Effective hole mass, effective electron mass and minimum direct gap of selected sheets that contain sulfur

The table below lists effective hole mass, effective electron mass and minimum direct gap for 6 sheets that contain sulfur, calculated with rev-vdW-DF2 in CP2K. Before these calculations, all crystal structures were relaxed with PBE+D3(BJ).

| crystal | form | hole mass (mₑ) | electron mass (mₑ) | minimum direct gap (eV) |
|---|---|---|---|---|
| WS2 | single layer | 0.4 | 0.3 | 1.9 |
| W2MoSe3S3 | 2 layers | 1.1 | 0.8 | 1.4 |
| WSeS | 2 layers | 1.1 | 0.6 | 1.2 |
| ZrSeS | 3 layers | 0.2 | 0.4 | 1.1 |
| PtS2 | 5 layers | 1.7 | 0.4 | 0.9 |
| Hf2TiS6 | single layer | 0.2 | 0.5 | 0.6 |

Effective electron mass and effective hole mass show no clear relation in this table.